Computed elastic constant C33, elastic constant C44 and density of crystals that contain niobium

The table below lists the elastic constant C33, elastic constant C44 and density of 8 crystals that contain niobium. All values were calculated with SevenNet-0 in SevenNet.

| crystal | structure | C33 (GPa) | C44 (GPa) | density (g/cm³) |
|---|---|---|---|---|
| ZrNb2Mn8Al | P3m1 | 228 | 25.54 | 7.721 |
| Zr3NbO8 | R-3m | 300 | 120.47 | 6.111 |
| NbCu | R-3m | 275 | 30.42 | 8.235 |
| ZrTi2NbO8 | I-4m2 | 288 | 14.19 | 4.563 |
| Hf2NbCN2 | P-3m1 | 391 | 121.99 | 11.511 |
| NbAlCoIr | P4mm | 331 | 62.03 | 11.090 |
| Hf4NbC5 | R-3m | 415 | 181.61 | 11.685 |
| Sr2NbSnO6 | P4/mmm | 276 | 52.73 | 5.746 |

The density and the elastic constant C44 vary largely in the same direction: a higher density usually coincides with a higher elastic constant C44. A counterexample is provided by ZrNb2Mn8Al and Sr2NbSnO6. With a density of 7.721 g/cm³, ZrNb2Mn8Al exceeds the 5.746 g/cm³ of Sr2NbSnO6 in this respect, yet its elastic constant C44 is lower: 25.54 GPa, as opposed to 52.73 GPa for Sr2NbSnO6. It should be recognized that such calculations cannot determine whether every crystal listed can actually be prepared. Several are known only from theory.